The following table holds the volume per atom and density of 13 crystals of space group P-6m2. The values come from calculations in VASP 6.6.1 with PBE. The column of mean atomic mass is derived from the formula alone.

```
crystal  mean atomic mass (u)  volume per atom (Å³)  density (g/cm³)
WC4                      46.4                  10.2              7.5
Ta2Bi2O                 159.2                  21.5             12.3
Dy2H                    108.7                  21.4              8.5
Dy3TaF2                 117.7                  23.5              8.3
Zr2Si3                   53.3                  18.4              4.8
PtSeS4                   67.0                  19.6              5.7
SrAlO                    43.5                  20.2              3.6
LiSb7                   107.4                  26.8              6.6
FePt2                   148.7                  17.7             14.0
Ga2GeO2                  48.8                  16.8              4.8
Ga6GeTe                  77.3                  22.5              5.7
Hf2H5                    51.7                  10.0              8.6
TaBiO                   135.3                  17.8             12.6
```

As a tendency, the crystals with the higher densities also have the higher mean atomic masses. Hf2H5 and LiSb7 depart from this tendency. The density of Hf2H5 is higher (8.6 g/cm³ against 6.6 g/cm³), but its mean atomic mass is lower (51.7 u against 107.4 u). Density equals mean atomic mass over volume per atom. For LiSb7 the volume per atom is 26.8 Å³, for Hf2H5 it is 10.0 Å³. The extra room taken by the atoms of LiSb7 makes it less dense than Hf2H5 despite their greater mass. Likewise, WC4 has a higher density than Zr2Si3 (7.5 g/cm³ against 4.8 g/cm³) and still shows a lower mean atomic mass (46.4 u against 53.3 u). Although the atoms of Zr2Si3 are heavier than those of WC4, Zr2Si3 is the less dense crystal. The reason is the volume per atom, 18.4 Å³ for Zr2Si3 and 10.2 Å³ for WC4. Density is mean atomic mass divided by this volume. FePt2 shows the highest density in the table, 14.0 g/cm³. The lowest density, 3.6 g/cm³, belongs to SrAlO.